For 10 crystals that contain sulfur we computed the bulk modulus, Debye temperature and shear modulus at the PET-MAD-S 1.6 level in UPET 0.3.1. The results are given in the following table.

| crystal | bulk modulus (GPa) | elastic Debye temperature (K) | shear modulus (GPa) |
|---|---|---|---|
| Zr2TiSnS8 (C2/m) | 45.6 | 320.8 | 28 |
| SnAs2S4 (Pnma) | 16.0 | 166.9 | 8 |
| Zn2BeS3 (P3m1) | 80.2 | 427.0 | 41 |
| NbS (I4_1md) | 173.6 | 421.5 | 66 |
| Zn4TeSeS2 (P3m1) | 62.7 | 290.3 | 30 |
| Ga2InCu3Se3S3 (P31m) | 66.6 | 256.8 | 23 |
| Zr2Hf2SeS7 (Cm) | 44.6 | 279.3 | 29 |
| SO3 (R-3c) | 208.0 | 1191.4 | 226 |
| Hg4Se3S (P3m1) | 48.1 | 149.8 | 14 |
| Cd6Te5S (P-4m2) | 40.6 | 161.8 | 14 |

Looking at the Debye temperature, SO3 comes out on top with 1191.4 K, and Hg4Se3S comes last with 149.8 K. Broadly speaking, the crystals whose Debye temperature is higher are also the ones whose shear modulus is higher. One exception is SnAs2S4 compared with Hg4Se3S: SnAs2S4 has the higher Debye temperature of the two (166.9 K against 149.8 K), yet its shear modulus is lower (8 GPa against 14 GPa).